# Crystals of space group Amm2 and their calculated mean nearest-neighbour distance and formation energy

The table below lists the mean nearest-neighbour distance and formation energy of 11 crystals of space group Amm2, calculated with PBE in VASP 6.6.1.

```
crystal      mean nearest-neighbour distance (Å)  formation energy (eV/atom)
SrZr2SnO6                                  2.114                       −2.87
FeNiB2                                     1.963                       −0.33
Cu3SeC                                     2.118                        0.52
Al13CdCo2                                  2.574                        0.00
K4Li2AsP                                   2.907                       −0.43
Lu3In2Pt3Sn                                2.855                       −0.98
CsPbF3                                     2.604                       −2.53
Ga4SbAs3                                   2.513                       −0.27
Ag2Au2SeS                                  2.453                        0.01
Cd2Hg2SeS3                                 2.596                       −0.38
ZrNbCu2                                    2.606                        0.03
```

The largest mean nearest-neighbour distance in the table belongs to K4Li2AsP, at 2.907 Å, while the smallest is that of FeNiB2, at 1.963 Å. For the crystals considered here, the mean nearest-neighbour distance and the formation energy vary largely independently of each other. Although the mean nearest-neighbour distance of SrZr2SnO6 (2.114 Å) is close to that of Cu3SeC (2.118 Å), the two differ markedly in formation energy, with −2.87 eV/atom and 0.52 eV/atom.